### Computed values of net spin moment per atom and degree of spin polarisation near the Fermi level for crystals of space group P-4m2

Calculations with PBEsol in GPAW 26.7.0 yield the net spin moment per atom and degree of spin polarisation near the Fermi level of 10 crystals of space group P-4m2, which the table collects.

```
crystal	net moment per atom (μB)	degree of spin polarisation (%)
Co3Ni3Pt2	1.01	64.63
MnCo2Ni4Ru	1.00	5.76
Co3Cu3Pt2	0.76	65.23
Y2Mn2S3O3	0.69	34.00
Y2Cr2S3O3	0.59	92.23
NbCo3Cu3Ru	0.45	40.37
RbCrCuN2	0.39	64.70
Zr2FeBiTe2	0.35	16.75
CeIn3Hg2Rh	0.09	53.56
Y2Ti2S3O3	0.08	9.72
```

No tendency connects the net spin moment per atom with the degree of spin polarisation near the Fermi level among these crystals.